For 9 crystals of three elements, volume per atom, density and density of states near the Fermi level were computed. The method was HSEsol+SOC, and the program was the unnamed code. The table shows the results.

```
crystal,structure,volume per atom (Å³),density (g/cm³),DOS within 0.2 eV of the Fermi level (states/eV per atom)
TaNbN2,Pmma,10.294,12.173,0.122
Al2CuPt3,P4/mmm,13.671,14.227,0.228
ZrTaN2,Pmma,10.912,11.420,0.282
Al2Ni3Cu,P4/mmm,11.209,7.249,0.298
Al2CuRh3,P4/mmm,12.706,9.284,0.307
ScHfSn,P4/nmm,22.741,8.328,0.405
ScHfSb,P4/nmm,22.197,8.608,0.620
ScHfAl,P4/nmm,21.637,6.407,0.679
Al2CuRu3,P4/mmm,12.718,9.155,0.779
```

Crystals with a higher density of states near the Fermi level mostly have a lower density. Compare Al2CuRu3 and Al2Ni3Cu. For Al2CuRu3, the density of states near the Fermi level is 0.779 states/eV per atom, for Al2Ni3Cu it is 0.298 states/eV per atom. So the density of states near the Fermi level of Al2CuRu3 is higher. But the density of Al2CuRu3, 9.155 g/cm³, is higher than that of Al2Ni3Cu, 7.249 g/cm³. Al2CuPt3 has the highest density in the table, 14.227 g/cm³. The lowest density belongs to ScHfAl, with 6.407 g/cm³.